## Table of maximum shift of a host atom, outward shift of the neighbours and maximum atomic spin moment for zinc vacancies in crystals that contain oxygen

The table lists the maximum shift of a host atom, outward shift of the neighbours and maximum atomic spin moment of 12 zinc vacancies in crystals that contain oxygen. All values were calculated with PBE in VASP 6.6.1.

```json
[
  {"crystal": "Mg3ZnO4", "crystal structure": "P-42m", "defect": "Zn vacancy, −1% biaxial strain in the (001) plane, cell of 31 atoms", "max. shift of a host atom (Å)": 0.27, "mean outward shift of neighbours (Å)": 0.27, "max. spin moment of an atom (μB)": 0.304},
  {"crystal": "Mg3Zn4O7", "crystal structure": "R3m", "defect": "Zn vacancy (site 2 of 4), cell of 41 atoms", "max. shift of a host atom (Å)": 0.26, "mean outward shift of neighbours (Å)": 0.25, "max. spin moment of an atom (μB)": 0.338},
  {"crystal": "MgZn5O6", "crystal structure": "Cm", "defect": "Zn vacancy (site 5 of 5), cell of 35 atoms", "max. shift of a host atom (Å)": 0.30, "mean outward shift of neighbours (Å)": 0.23, "max. spin moment of an atom (μB)": 0.250},
  {"crystal": "Mg2ZnCdO4", "crystal structure": "Cm", "defect": "Zn vacancy (site 1 of 2), cell of 31 atoms", "max. shift of a host atom (Å)": 0.33, "mean outward shift of neighbours (Å)": 0.23, "max. spin moment of an atom (μB)": 0.419},
  {"crystal": "MgZn4O5", "crystal structure": "Cm", "defect": "Zn vacancy (site 4 of 4), cell of 29 atoms", "max. shift of a host atom (Å)": 0.25, "mean outward shift of neighbours (Å)": 0.22, "max. spin moment of an atom (μB)": 0.251},
  {"crystal": "MgZn3O4", "crystal structure": "Pmm2", "defect": "Zn vacancy (site 2 of 2), cell of 31 atoms", "max. shift of a host atom (Å)": 0.22, "mean outward shift of neighbours (Å)": 0.21, "max. spin moment of an atom (μB)": 0.252},
  {"crystal": "MgZnO2", "crystal structure": "P3m1", "defect": "Zn vacancy (site 2 of 2), cell of 31 atoms", "max. shift of a host atom (Å)": 0.32, "mean outward shift of neighbours (Å)": 0.20, "max. spin moment of an atom (μB)": 0.352},
  {"crystal": "ZnSnO3", "crystal structure": "R-3", "defect": "Zn vacancy, cell of 39 atoms", "max. shift of a host atom (Å)": 0.18, "mean outward shift of neighbours (Å)": 0.13, "max. spin moment of an atom (μB)": 0.157},
  {"crystal": "MgZnGe2O6", "crystal structure": "Pmc2_1", "defect": "Zn vacancy, cell of 39 atoms", "max. shift of a host atom (Å)": 0.20, "mean outward shift of neighbours (Å)": 0.13, "max. spin moment of an atom (μB)": 0.287},
  {"crystal": "Mg2ZnO3", "crystal structure": "Immm", "defect": "Zn vacancy, cell of 29 atoms", "max. shift of a host atom (Å)": 0.15, "mean outward shift of neighbours (Å)": 0.12, "max. spin moment of an atom (μB)": 0.161},
  {"crystal": "Mg4ZnO5", "crystal structure": "R-3m", "defect": "Zn vacancy, cell of 39 atoms", "max. shift of a host atom (Å)": 0.09, "mean outward shift of neighbours (Å)": 0.08, "max. spin moment of an atom (μB)": 0.205},
  {"crystal": "ZnSiO3", "crystal structure": "R32", "defect": "Zn vacancy, cell of 39 atoms", "max. shift of a host atom (Å)": 0.38, "mean outward shift of neighbours (Å)": 0.06, "max. spin moment of an atom (μB)": 0.193}
]
```

There is a trend in the table. Crystals with a larger maximum atomic spin moment tend to have a larger outward shift of the neighbours. The Zn vacancy in MgZnO2 does not fit the trend when compared with the Zn vacancy in MgZn5O6. It has the larger maximum atomic spin moment of the two (0.352 μB and 0.250 μB). However, its outward shift of the neighbours is smaller (0.20 Å and 0.23 Å).

The same happens with the Zn vacancy in Mg2ZnCdO4 and the Zn vacancy in Mg3ZnO4. The Zn vacancy in Mg2ZnCdO4 has a larger maximum atomic spin moment than the Zn vacancy in Mg3ZnO4, 0.419 μB compared with 0.304 μB. Its outward shift of the neighbours is smaller, though: 0.23 Å compared with 0.27 Å. The maximum atomic spin moment is largest for the Zn vacancy in Mg2ZnCdO4, at 0.419 μB. It is smallest for the Zn vacancy in ZnSnO3, at 0.157 μB.